Electron–phonon coupling constant, phonon-limited resistivity at 300 K, electron mean free path at 300 K and formation energy, crystals of space group Fm-3m

Calculated electron–phonon coupling constant, phonon-limited resistivity at 300 K, electron mean free path at 300 K and formation energy of 10 crystals of space group Fm-3m. Method r2SCAN, program unnamed.

```
crystal    electron–phonon coupling λ  resistivity from phonons at 300 K (μΩ cm)  electron mean free path at 300 K (nm)  formation energy (eV/atom)
Cu7Rh                            0.15                                       6.26                                     18                        0.00
YMg3                             0.25                                      13.55                                     12                       -0.10
Ba2HfTaO6                        0.21                                      16.85                                     13                       -3.38
AlPt7                            0.54                                      18.07                                      4                       -0.35
InPd6Sn                          0.33                                      22.30                                      8                       -0.50
Zn2Ni6C                          0.07                                      14.01                                     31                       -0.18
TiIr7                            0.41                                       9.17                                      8                       -0.41
Sc6Al2O                          0.57                                      63.45                                      2                       -0.98
Rh7Sn                            0.38                                       9.81                                      6                       -0.14
Cu7Si                            0.20                                       6.30                                     20                       -0.04
```

Phonon-limited resistivity at 300 K tends to fall as formation energy rises in this table. For YMg3 the formation energy is higher than for TiIr7 (-0.10 eV/atom, -0.41 eV/atom), but the phonon-limited resistivity at 300 K is higher (13.55 μΩ cm, 9.17 μΩ cm). Formation energy ranges from -3.38 eV/atom for Ba2HfTaO6 to 0.00 eV/atom for Cu7Rh.